### Table of elastic constant C12, formation energy and volume per atom for crystals of space group P-6m2

The table lists elastic constant C12, formation energy and volume per atom for 11 crystals of space group P-6m2, calculated with PET-OMAD-S in UPET.

| crystal | C12 (GPa) | formation energy (eV/atom) | volume per atom (Å³) |
|---|---|---|---|
| HfTi7S8 | 69.23 | -1.6500 | 14.641 |
| ZrHf3N4 | 153.75 | -1.9174 | 11.437 |
| LiCuAg2Se2 | 90.69 | -0.2509 | 16.447 |
| Al4SbPS3 | 73.44 | -0.3782 | 20.384 |
| Hf2Be2AlSb | 72.72 | -0.2212 | 16.122 |
| HfTaN2 | 168.99 | -1.6054 | 10.853 |
| La2ZnPtGe2 | 73.79 | -0.9353 | 22.488 |
| AgAu2Sn | 88.37 | -0.0001 | 21.137 |
| ZrGeN2 | 285.76 | -0.5207 | 12.236 |
| CuRu3 | 168.85 | 0.1349 | 13.034 |
| Ga2CuSiN4 | 243.39 | -0.2919 | 10.311 |

Elastic constant C12 tends to be lower where volume per atom is larger. AgAu2Sn and HfTi7S8 go against this: AgAu2Sn has the larger volume per atom (21.137 Å³ against 14.641 Å³) but the higher elastic constant C12 (88.37 GPa against 69.23 GPa).